### Calculated mean nearest-neighbour distance, density of states near the Fermi level and formation energy of crystals of space group Amm2

For 12 crystals of space group Amm2, mean nearest-neighbour distance, density of states near the Fermi level and formation energy were calculated with LDA in the unnamed plane-wave code and are tabulated below.

| crystal | mean nearest-neighbour distance (Å) | DOS within 0.2 eV of the Fermi level (states/eV per atom) | formation energy (eV/atom) |
|---|---|---|---|
| Mo6BC3 | 2.24 | 0.551 | 0.0573 |
| V2InCoH6 | 1.69 | 0.451 | -0.0600 |
| TiAl4W | 2.65 | 0.597 | -0.2297 |
| TiAl4Mo | 2.64 | 0.625 | -0.3145 |
| ScV2CoH6 | 1.69 | 0.503 | -0.3491 |
| TiNbAl4 | 2.68 | 0.407 | -0.4110 |
| YTi2CoH6 | 1.79 | 0.473 | -0.4793 |
| V6BC3 | 2.05 | 0.489 | -0.5652 |
| CaGeSnPb5O2 | 2.50 | 0.294 | -0.6222 |
| CaMg5GeSnO2 | 2.29 | 0.114 | -1.3136 |
| Ta3V2N5 | 2.12 | 0.116 | -1.4992 |
| Hf2Ta3N5 | 2.20 | 0.444 | -1.5877 |

A higher density of states near the Fermi level mostly goes with a higher formation energy. This does not hold for ScV2CoH6 and V2InCoH6. Although ScV2CoH6 has the higher density of states near the Fermi level (0.503 states/eV per atom against 0.451 states/eV per atom), its formation energy of -0.3491 eV/atom is lower than the -0.0600 eV/atom of V2InCoH6. Of all entries, TiAl4Mo has the highest density of states near the Fermi level, at 0.625 states/eV per atom, and CaMg5GeSnO2 the lowest, at 0.114 states/eV per atom.

Whether every one of these crystals can be made is not shown by such calculations. Some exist only on paper.